This entry lists 7 crystals of space group Pm together with their effective electron mass, minimum direct gap and volume per atom, which I obtained from PBEsol calculations in VASP.

```
crystal       electron mass (mₑ)  minimum direct gap (eV)  volume per atom (Å³)
K2La2SiC3O12                1.01                      3.3                 13.90
ZnBe3SeO3                   0.36                      0.3                 10.85
GaInB2N4                    0.26                      0.7                 10.47
BaSn2PbO6                   0.22                      1.1                 13.97
YInN2                       0.15                      1.1                 13.43
Ga5InAs4P2                  0.04                      0.5                 22.66
AlGa2InAs4                  0.04                      0.5                 24.03
```

Crystals with a larger effective electron mass mostly have a smaller volume per atom, though not without exceptions. An exception I find is K2La2SiC3O12, whose effective electron mass (1.01 mₑ) is larger than that of GaInB2N4 (0.26 mₑ) while its volume per atom (13.90 Å³) is larger than that of GaInB2N4 (10.47 Å³). Of all entries, AlGa2InAs4 comes out with the largest volume per atom (24.03 Å³), while GaInB2N4 has the smallest (10.47 Å³).